Mean nearest-neighbour distance, surface energy and work function of films with (010) faces that contain silicon

Below are the mean nearest-neighbour distance, surface energy and work function of 11 films with (010) faces that contain silicon. The values are results of PBEsol calculations carried out with GPAW.

```
crystal          crystal structure    film  mean nearest-neighbour distance (Å)  surface energy (J/m²)  work function (eV)
Ba3Al2Si2(010)                Immm   5.0 Å                                 2.80                    0.7                 2.1
TiSi(010)                     Cmmm   6.2 Å                                 2.62                    1.3                 3.6
Zr3Ru2WSi3(010)               Amm2  17.7 Å                                 2.56                    2.7                 4.0
VMo2Si5Ge(010)                  Cm   9.0 Å                                 2.54                    2.3                 4.3
HfSi(010)                     Pnma   7.5 Å                                 2.53                    2.1                 3.7
ScVSiGe(010)                Pmc2_1  15.2 Å                                 2.51                    2.1                 4.3
TiIrSi2(010)                P2_1/m   4.0 Å                                 2.49                    1.7                 4.9
HfNiSiGe(010)               P2_1/m   3.7 Å                                 2.38                    1.8                 4.5
CoNiSiGe(010)               Pmc2_1  11.6 Å                                 2.27                    2.3                 4.4
Si3Sn2C(010)                  Imm2  11.8 Å                                 2.23                    1.1                 4.4
SiGeC(010)                    Imm2   6.8 Å                                 2.00                    1.5                 4.7
```

The mean nearest-neighbour distance ranges from 2.00 Å for SiGeC(010) to 2.80 Å for Ba3Al2Si2(010). Crystals with a larger work function mostly have a smaller mean nearest-neighbour distance. TiIrSi2(010) has a larger work function than Si3Sn2C(010) (4.9 eV against 4.4 eV), but its mean nearest-neighbour distance is larger (2.49 Å against 2.23 Å).